In this exercise we work with 14 crystals of three elements, whose minimum direct gap, effective electron mass and effective hole mass were computed at the revPBE+D3(BJ) level in CP2K. The crystal structures used here had previously been relaxed with PBEsol.

```
crystal            minimum direct gap (eV)  electron mass (mₑ)  hole mass (mₑ)
Cs3Sb2Cl9 (P321)                      2.31               0.934            0.91
Si3SnO8 (C2)                          3.72               0.823            3.55
Li4HN (I4_1/a)                        2.57               0.620            2.54
LaLuO3 (R-3c)                         4.02               0.582            0.93
Mg3H2Cl4 (I4/mmm)                     3.87               0.382            1.21
Lu2MgO4 (I4/mmm)                      3.58               0.356            1.33
Lu2ZnO4 (I4/mmm)                      2.97               0.347            0.70
SiGeO4 (I4_1md)                       2.94               0.335            1.34
Al5SbAs4 (R3m)                        0.79               0.331            0.29
SrGa2As2 (P2_1/c)                     1.28               0.326            0.58
Ge3SnO8 (Cmmm)                        1.05               0.197            1.46
Al3Sb2P (I-4m2)                       0.92               0.177            0.22
Al4Sb3As (P-43m)                      1.01               0.174            0.18
GaInN2 (Cm)                           0.57               0.076            0.20
```

As a rule, though not without exceptions, a larger effective electron mass goes together with a larger minimum direct gap in this table. Compare Cs3Sb2Cl9 with Mg3H2Cl4. With 0.934 mₑ against 0.382 mₑ, Cs3Sb2Cl9 has the larger effective electron mass, and still its minimum direct gap is smaller: 2.31 eV against 3.87 eV. Likewise, compare Li4HN with Lu2MgO4. The effective electron mass of Li4HN is larger (0.620 mₑ versus 0.356 mₑ), and still its minimum direct gap of 2.57 eV is smaller than that of Lu2MgO4, which is 3.58 eV. Both SiGeO4 and Al5SbAs4 have close values of effective electron mass (0.335 mₑ and 0.331 mₑ), yet SiGeO4 has a minimum direct gap of 2.94 eV and Al5SbAs4 one of 0.79 eV. At the top of the range stands LaLuO3, with a minimum direct gap of 4.02 eV. At the bottom stands GaInN2, with 0.57 eV. Averaged over the 3 crystals that contain aluminium, the minimum direct gap comes to 0.91 eV, compared with 2.63 eV for the rest.